For 9 crystals that contain sulfur we calculated the formation energy, volume per atom and band gap with PBE+D3 in CP2K, and the table collects those values. Unlike the other values, the mean atomic mass doesn't come from a calculation. The formula fixes it.

```
crystal,mean atomic mass (u),formation energy (eV/atom),volume per atom (Å³),band gap (eV)
Hg2SeS (P3m1),128.1,-0.190,27.789,0.00
Ag2S (antifluorite),82.6,-0.038,19.505,0.00
GaInS3 (R3c),56.1,-0.665,20.396,0.19
BiSbS3 (Cm),85.4,-0.318,25.378,0.51
CuAg2TeS3I (Cm),78.7,-0.192,24.431,0.80
CdBi2S4 (I-42d),94.1,-0.490,26.379,0.94
Sn4SeS7 (P3m1),64.9,-0.421,23.775,0.97
BaSeS (Cc),82.8,-1.451,31.317,1.03
ZnCdBi4S8 (I-4),90.7,-0.492,26.245,1.08
```

- Among these crystals, Ag2S has the highest formation energy, -0.038 eV/atom, while BaSeS has the lowest, -1.451 eV/atom.
- If you sort by band gap, the formation energy mostly goes down, so a larger band gap tends to come with a lower formation energy.
- Against the trend, Sn4SeS7 has a larger band gap than GaInS3, 0.97 eV against 0.19 eV, and a formation energy that is higher, -0.421 eV/atom against -0.665 eV/atom.